**Mean nearest-neighbour distance and formation energy calculated for crystals of space group C2/m**

I calculated the mean nearest-neighbour distance and formation energy of 13 crystals of space group C2/m with SevenNet-0+D3(BJ), using SevenNet, and collected the results in the following table.

| crystal | mean nearest-neighbour distance (Å) | formation energy (eV/atom) |
|---|---|---|
| Al2O3 | 1.7929 | -3.1080 |
| Si3SnO8 | 1.8105 | -2.4186 |
| Li2Nb4O11 | 1.8655 | -2.4631 |
| TaGaO4 | 1.9014 | -2.4888 |
| ZrTiO4 | 1.9765 | -3.2169 |
| ScInO3 | 2.0590 | -2.6011 |
| Ca2SnPbO6 | 2.1351 | -2.1050 |
| Sc5AlN6 | 2.1728 | -1.9694 |
| Sc5GaN6 | 2.1899 | -1.8131 |
| Sc5InN6 | 2.2258 | -1.7691 |
| Mo2Se3S | 2.4703 | -0.8152 |
| Zr2Cd2P3Cl3 | 2.5703 | -0.8408 |
| SbBr3 | 2.8282 | -0.8722 |

Crystals with a higher formation energy tended to have a larger mean nearest-neighbour distance as well. Si3SnO8 and ZrTiO4 went against this. With -2.4186 eV/atom, Si3SnO8 had a higher formation energy than ZrTiO4, which had -3.2169 eV/atom. Even so, the mean nearest-neighbour distance of Si3SnO8, 1.8105 Å, was smaller than that of ZrTiO4, 1.9765 Å. In the series Sc5AlN6 -1.9694 eV/atom, Sc5GaN6 -1.8131 eV/atom, Sc5InN6 -1.7691 eV/atom, only one element changed, moving down a group of the periodic table, and the formation energy increased at every step.